### Computed lattice parameter a, density, minimum direct gap and maximum zone-centre phonon frequency without LO shift of selected crystals with the antifluorite structure

For 7 crystals with the antifluorite structure, the lattice parameter a, density, minimum direct gap and maximum zone-centre phonon frequency without LO shift were computed with LDA, using VASP 6.6.1. The results are given in the table.

| crystal | a (Å) | density (g/cm³) | minimum direct gap (eV) | max. phonon at Γ, no LO shift (cm⁻¹) |
|---|---|---|---|---|
| Li2S | 5.572 | 1.8 | 4.422 | 400 |
| K2S | 7.200 | 2.0 | 2.607 | 182 |
| Na2S | 6.379 | 2.0 | 2.497 | 221 |
| Li2O | 4.503 | 2.2 | 5.846 | 561 |
| K2Se | 7.467 | 2.5 | 2.294 | 133 |
| K2O | 6.200 | 2.6 | 2.650 | 233 |
| Rb2S | 7.533 | 3.2 | 2.436 | 161 |

Crystals with a higher maximum zone-centre phonon frequency without LO shift mostly have a larger minimum direct gap as well, though this is a tendency and not a strict rule. Compare Na2S with K2S. Although Na2S has the higher maximum zone-centre phonon frequency without LO shift (221 cm⁻¹ versus 182 cm⁻¹), its minimum direct gap of 2.497 eV is smaller than the 2.607 eV of K2S.

The volumes here come from LDA, which usually gives them slightly smaller than measured. The densities are therefore slightly too high.